### Table of surface energy, work function and density of states near the Fermi level: films with (110) faces that contain silicon

The following table gives surface energy, work function and density of states near the Fermi level for 11 films with (110) faces that contain silicon. These are calculated values, obtained with Quantum ESPRESSO 7.5 at the PBE level.

```
crystal          crystal structure    film  surface energy (J/m²)  work function (eV)  DOS within 0.2 eV of the Fermi level (states/eV per atom)
Nb2SiC(110)                 P4/mmm   9.7 Å                    0.3                4.62                                                      0.522
Ni2HgSi(110)                P4/mmm  16.1 Å                    0.9                4.65                                                      0.470
CoNiSiGe(110)                 Pmm2   6.8 Å                    1.0                4.68                                                      0.683
PdPtSi(110)           half-Heusler   6.1 Å                    1.2                4.86                                                      0.233
HfSi(110)                NiAs type   9.7 Å                    1.3                4.49                                                      0.318
ZrTiSi2Ge2(110)               F222   6.6 Å                    1.5                4.55                                                      0.499
RuSi(110)                CsCl type  10.4 Å                    1.6                4.89                                                      0.358
Ta2NbSiC2(110)                I4mm   6.6 Å                    1.8                4.35                                                      0.512
TiMoSi2Ge2(110)               F222   6.3 Å                    1.9                4.25                                                      0.653
WSi2(110)                   I4/mmm   6.9 Å                    2.3                4.34                                                      0.719
TiTaSi4(110)                  F222   6.3 Å                    2.4                4.21                                                      0.666
```

Of the crystals listed, TiTaSi4(110) has the highest surface energy (2.4 J/m²) and Nb2SiC(110) the lowest (0.3 J/m²). On the whole, crystals with a larger work function have a lower surface energy. Compare RuSi(110) with Nb2SiC(110): work function 4.89 eV against 4.62 eV, surface energy 1.6 J/m² against 0.3 J/m². Here the larger work function comes with a higher surface energy, contrary to the tendency. Averaged over the 3 crystals that contain titanium, the surface energy is 1.9 J/m². For the others the mean is 1.3 J/m².